For 10 crystals of space group P-3m1 that contain sulfur, I calculated the lattice parameter a and elastic constant C33 with PBE, using VASP 6.6.1. The values are collected below.

| crystal | a (Å) | C33 (GPa) |
|---|---|---|
| CdPb2S3 | 4.1293 | 87.64 |
| AlInCu2S4 | 3.7434 | 239.13 |
| Nb4CS2N | 3.3219 | 314.19 |
| K2BaS2 | 4.8749 | 30.70 |
| MgZn2Se2S | 3.7678 | 130.29 |
| Mg3SO2 | 3.2416 | 239.95 |
| Hf2As2S | 3.7499 | 9.47 |
| Ge2PbS3 | 3.9640 | 101.80 |
| MgSn2Se2S | 4.1200 | 82.85 |
| BaNa2S2 | 4.5956 | 55.15 |

At the upper end of the elastic constant C33 values is Nb4CS2N with 314.19 GPa. At the lower end is Hf2As2S with 9.47 GPa. On the whole, the lattice parameter a runs against the elastic constant C33: where the elastic constant C33 is higher, the lattice parameter a is usually smaller. Compare CdPb2S3 with Hf2As2S. The elastic constant C33 is 87.64 GPa for CdPb2S3 and 9.47 GPa for Hf2As2S, so it is higher for CdPb2S3, yet the lattice parameter a of CdPb2S3, 4.1293 Å, is larger than the 3.7499 Å of Hf2As2S.